Computed minimum direct gaps for a set of crystals that contain silicon

For 13 crystals that contain silicon, the minimum direct gaps were calculated with PBEsol in Quantum ESPRESSO. The values are given below. Unlike the other columns, the mean atomic mass is fixed by the formula.

| crystal | mean atomic mass (u) | minimum direct gap (eV) |
|---|---|---|
| Si3GeO8 (R3m) | 24 | 4.78 |
| Si3SnO8 (P3) | 28 | 3.47 |
| Si2SnO6 (C222) | 30 | 3.29 |
| SiC3 (R3m) | 16 | 2.95 |
| BaSiO3 (cubic perovskite) | 43 | 1.62 |
| Zn4SiS6 (Cc) | 44 | 1.60 |
| Si4Ge (R-3m) | 37 | 1.21 |
| Mg2SiS4 (spinel) | 29 | 1.17 |
| MgCdCu4Si2Se8 (Pm) | 67 | 0.56 |
| Cu2HgSiS4 (I-42m) | 61 | 0.47 |
| SiGe (Pmna) | 50 | 0.46 |
| ZnCu2SiTe4 (I-42m) | 91 | 0.23 |
| Si7Ge4Sn (Cm) | 50 | 0.15 |

Crystals with a higher mean atomic mass mostly have a smaller minimum direct gap. BaSiO3 and Mg2SiS4 run against this. BaSiO3 has the higher mean atomic mass (43 u against 29 u), but its minimum direct gap, 1.62 eV, is larger than the 1.17 eV of Mg2SiS4. MgCdCu4Si2Se8 and Si7Ge4Sn likewise depart from the tendency. The mean atomic mass of MgCdCu4Si2Se8 is higher (67 u against 50 u), but its minimum direct gap, at 0.56 eV, is larger than the 0.15 eV of Si7Ge4Sn. Averaged over the 4 crystals that contain oxygen, the minimum direct gap is 3.29 eV. Over the remaining crystals it is 0.98 eV. Of all entries, the minimum direct gap is largest for Si3GeO8, at 4.78 eV, and smallest for Si7Ge4Sn, at 0.15 eV.